The table holds calculated surface energy and mean nearest-neighbour distance of 12 films that contain tantalum. Method: MACE-MPA-0. Program: MACE.

| crystal | crystal structure | film | surface energy (J/m²) | mean nearest-neighbour distance (Å) |
|---|---|---|---|---|
| Ta2Ni(101) | I4/mcm | 3.8 Å | 2.591 | 2.5301 |
| Ta2Si(101) | I4/mcm | 7.7 Å | 2.528 | 2.5900 |
| Ta2WCN2(010) | Amm2 | 8.8 Å | 2.359 | 2.1214 |
| Na2TaNbO6(11-20) | R-3 | 8.2 Å | 1.016 | 2.0102 |
| LaTaN2O(110) | Fmmm | 11.2 Å | 1.011 | 2.0847 |
| Ta2CrSi6(001) | C222 | 12.9 Å | 1.930 | 2.5295 |
| TaGaAs(001) | C2 | 4.5 Å | 1.155 | 2.6302 |
| TaNbSe8(100) | P422 | 5.9 Å | 0.064 | 2.6479 |
| TiTa(110) | CsCl type | 4.6 Å | 1.737 | 2.7038 |
| Ba2TaBiO6(010) | C2/m | 9.1 Å | 0.811 | 2.1718 |
| TaNO(001) | C2/m | 12.8 Å | 0.968 | 1.9471 |
| TaCrC2(10-10) | R-3m | 3.6 Å | 2.283 | 2.0240 |

The mean nearest-neighbour distance and the surface energy show no clear relation in this table. Ta2Ni(101) has the highest surface energy in the table, 2.591 J/m². The lowest surface energy belongs to TaNbSe8(100), with 0.064 J/m².